Maximum atomic spin moment and formation energy for a set of crystals of space group Pmmn

Below are calculated maximum atomic spin moment and formation energy for 15 crystals of space group Pmmn. The calculations used PBE+U and ran in VASP 6.6.1. One column needs no calculation. The mean atomic mass comes straight from the formula.

| crystal | max. spin moment of an atom (μB) | formation energy (eV/atom) | mean atomic mass (u) |
|---|---|---|---|
| EuAl6Ni3 | 6.67 | -0.49 | 49.0 |
| Gd3Au6Si2Sn3 | 6.96 | -0.53 | 147.6 |
| MnCu2O3 | 4.57 | -1.25 | 38.3 |
| LiCrPd2O4 | 3.04 | -1.40 | 42.0 |
| CsCrCoO4 | 2.13 | -1.77 | 44.0 |
| RbLi2MnO3 | 3.73 | -1.83 | 28.9 |
| Na3Cr2Co2O8 | 2.83 | -1.87 | 27.9 |
| Li5CrO4 | 2.80 | -2.08 | 15.1 |
| BaCrNiO4 | 2.72 | -2.13 | 44.6 |
| CaVMn2O7 | 2.90 | -2.15 | 28.4 |
| KVCrO4 | 2.94 | -2.39 | 29.4 |
| CaMgCr4O8 | 2.92 | -2.59 | 28.6 |
| CaTi2Cr2O9 | 2.09 | -2.82 | 27.4 |
| SrTi2Cr2O9 | 2.13 | -2.83 | 30.8 |
| BaTi2Cr2O9 | 2.19 | -2.85 | 34.4 |

In most cases, the crystal with the larger maximum atomic spin moment also has the higher formation energy. Not every crystal fits. CaMgCr4O8 has a larger maximum atomic spin moment than CsCrCoO4, 2.92 μB against 2.13 μB. Yet its formation energy is lower, -2.59 eV/atom against -1.77 eV/atom. EuAl6Ni3 has the highest formation energy in the table, at -0.49 eV/atom. BaTi2Cr2O9 has the lowest, at -2.85 eV/atom. On average, the formation energy is -2.83 eV/atom for the 3 crystals that contain titanium, and -1.71 eV/atom for the others. The series CaTi2Cr2O9 -2.82 eV/atom, SrTi2Cr2O9 -2.83 eV/atom, BaTi2Cr2O9 -2.85 eV/atom swaps one element for the next one down its group. The formation energy decreases at each step.